Calculated effective hole mass and mean nearest-neighbour distance of sheets that contain platinum

The effective hole mass and mean nearest-neighbour distance reported here for 10 sheets that contain platinum are calculated values. I obtained them with PBE+D3(BJ), as implemented in VASP 6.6.1, and list them in the table.

<table>
<tr><th>crystal</th><th>form</th><th>hole mass (mₑ)</th><th>mean nearest-neighbour distance (Å)</th></tr>
<tr><td>HfPt3Se5S3</td><td>single layer</td><td>0.3</td><td>2.466</td></tr>
<tr><td>HfPtSe2S2</td><td>single layer</td><td>0.3</td><td>2.475</td></tr>
<tr><td>TiPt2Se4S2</td><td>single layer</td><td>0.3</td><td>2.438</td></tr>
<tr><td>HfPtSe3S</td><td>single layer</td><td>0.4</td><td>2.515</td></tr>
<tr><td>PtSnSe2S2</td><td>2 layers</td><td>0.5</td><td>2.482</td></tr>
<tr><td>PtSnS4</td><td>single layer</td><td>0.5</td><td>2.428</td></tr>
<tr><td>PtSnSeS3</td><td>2 layers</td><td>0.8</td><td>2.446</td></tr>
<tr><td>Pt2Sn2SeS7</td><td>2 layers</td><td>1.0</td><td>2.458</td></tr>
<tr><td>PtS2</td><td>3 layers</td><td>1.1</td><td>2.389</td></tr>
<tr><td>PtSn2Se5S</td><td>2 layers</td><td>1.2</td><td>2.514</td></tr>
</table>

Averaged over the 3 crystals that contain hafnium, the effective hole mass is 0.3 mₑ. For the other crystals the mean is 0.8 mₑ. Across this set, the mean nearest-neighbour distance does not follow the effective hole mass in any clear way.